### Crystals of three elements: maximum zone-centre phonon frequency without LO shift and volume per atom

Here is what I got for 9 crystals of three elements. The table lists their maximum zone-centre phonon frequency without LO shift and volume per atom, all calculated with PET-OMAD-S in UPET 0.3.1.

```json
[
  {"crystal": "Ca2ZnN2", "structure": "I4/mmm", "max. phonon at Γ, no LO shift (cm⁻¹)": 671, "volume per atom (Å³)": 15.619},
  {"crystal": "Al4GaP5", "structure": "R3m", "max. phonon at Γ, no LO shift (cm⁻¹)": 466, "volume per atom (Å³)": 20.397},
  {"crystal": "BaZn2Si2", "structure": "I4/mmm", "max. phonon at Γ, no LO shift (cm⁻¹)": 387, "volume per atom (Å³)": 19.809},
  {"crystal": "YPtSb", "structure": "half-Heusler", "max. phonon at Γ, no LO shift (cm⁻¹)": 185, "volume per atom (Å³)": 23.235},
  {"crystal": "Sc7BN8", "structure": "Cmmm", "max. phonon at Γ, no LO shift (cm⁻¹)": 694, "volume per atom (Å³)": 10.572},
  {"crystal": "BaAuAs", "structure": "P6_3/mmc", "max. phonon at Γ, no LO shift (cm⁻¹)": 153, "volume per atom (Å³)": 26.677},
  {"crystal": "Al3AsP2", "structure": "Imm2", "max. phonon at Γ, no LO shift (cm⁻¹)": 428, "volume per atom (Å³)": 21.222},
  {"crystal": "Si3GeSn2", "structure": "P3m1", "max. phonon at Γ, no LO shift (cm⁻¹)": 436, "volume per atom (Å³)": 24.601},
  {"crystal": "NbMoN2", "structure": "P-3m1", "max. phonon at Γ, no LO shift (cm⁻¹)": 587, "volume per atom (Å³)": 10.197}
]
```

The volume per atom ranges from 10.197 Å³ for NbMoN2 up to 26.677 Å³ for BaAuAs. I see a tendency for a larger volume per atom to come with a lower maximum zone-centre phonon frequency without LO shift, with a few entries that don't follow it. It doesn't hold for every pair. For Si3GeSn2 I get a volume per atom of 24.601 Å³ and a maximum zone-centre phonon frequency without LO shift of 436 cm⁻¹, for BaZn2Si2 a volume per atom of 19.809 Å³ and a maximum zone-centre phonon frequency without LO shift of 387 cm⁻¹, so Si3GeSn2 has the larger volume per atom but its maximum zone-centre phonon frequency without LO shift is higher. Averaged over the 3 crystals that contain nitrogen, the volume per atom is 12.129 Å³. For the rest it is 22.657 Å³.